# The band gap and ionisation energy of films that contain gallium

We computed the band gap and ionisation energy of 13 films that contain gallium at the LDA level in CP2K 2026.2, and the table gathers the values. The crystal structures had been relaxed with PBEsol before these calculations.

```
crystal            crystal structure                     film  band gap (eV)  ionisation energy (eV)
Ga2In2BiP3(010)                   Cm                   10.2 Å          0.635                    4.88
GaAs(10-10)                 wurtzite                   13.9 Å          0.704                    4.92
AlGaAsN(11-20)                  P3m1                    5.3 Å          0.790                    5.12
Ga5InAs6(010)                     Cm                   12.2 Å          0.805                    4.95
GaInN2(010)                       Cm                   10.1 Å          0.842                    5.88
Ga5SbAs2P2(010)                   Cm                    8.0 Å          0.904                    5.08
Ga3AlAs4(11-20)                  R3m                    8.0 Å          0.964                    5.12
Ga2InSbAs2(11-20)               P3m1                    4.2 Å          1.280                    5.14
AlGa2N3(11-20)                  P3m1                    4.7 Å          1.316                    5.72
Ga5As4P(11-20)                   R3m                    4.0 Å          1.545                    5.34
Al2Ga2SiO8(001)                 C2/m                    7.4 Å          1.558                    7.01
GaInO3(0001)                     R-3                   14.1 Å          1.646                    6.65
AlGa3O6(100)                       –  12 Å, Al at the surface          2.430                    7.09
```

The band gap is largest for AlGa3O6(100) (2.430 eV) and smallest for Ga2In2BiP3(010) (0.635 eV). Broadly, where the band gap is larger, the ionisation energy is higher too. Compare Ga2InSbAs2(11-20) and GaInN2(010). Ga2InSbAs2(11-20) has the larger band gap, 1.280 eV against 0.842 eV, yet the ionisation energy of Ga2InSbAs2(11-20), at 5.14 eV, is lower than the 5.88 eV of GaInN2(010). The mean band gap is 1.878 eV among the 3 entries that contain oxygen and 0.979 eV among those that do not. For Ga5As4P(11-20) and Al2Ga2SiO8(001) the band gap is nearly the same, 1.545 eV and 1.558 eV, whereas the ionisation energy differs clearly: 5.34 eV for Ga5As4P(11-20) and 7.01 eV for Al2Ga2SiO8(001).